**Results for crystals that contain silicon: density and volume per atom**

The table lists density and volume per atom for 8 crystals that contain silicon, calculated with AM05 in VASP 6.6.1. The mean atomic mass is not a calculated result. It follows from the chemical formula.

```
crystal,density (g/cm³),volume per atom (Å³),mean atomic mass (u)
SiC (rock salt),4.1,8.2,20.05
FeSi2 (P4/mmm),5.1,12.1,37.34
TiSi2 (Fddd),4.2,13.7,34.68
SiO2 (P6_422),2.4,13.9,20.03
LaRuSi3 (I4mm),6.1,17.6,64.85
SrAuSi3 (I4mm),6.5,18.9,73.77
SrAlSi (P-6m2),3.3,24.2,47.56
BaSi (Cmcm),4.5,30.7,82.71
```

Mean atomic mass and volume per atom tend to move together here. Crystals with a higher mean atomic mass mostly show a larger volume per atom. FeSi2 and SiO2 do not follow this tendency. FeSi2 has the higher mean atomic mass (37.34 u against 20.03 u), but its volume per atom is smaller (12.1 Å³ against 13.9 Å³). The volume per atom ranges from 8.2 Å³ for SiC to 30.7 Å³ for BaSi.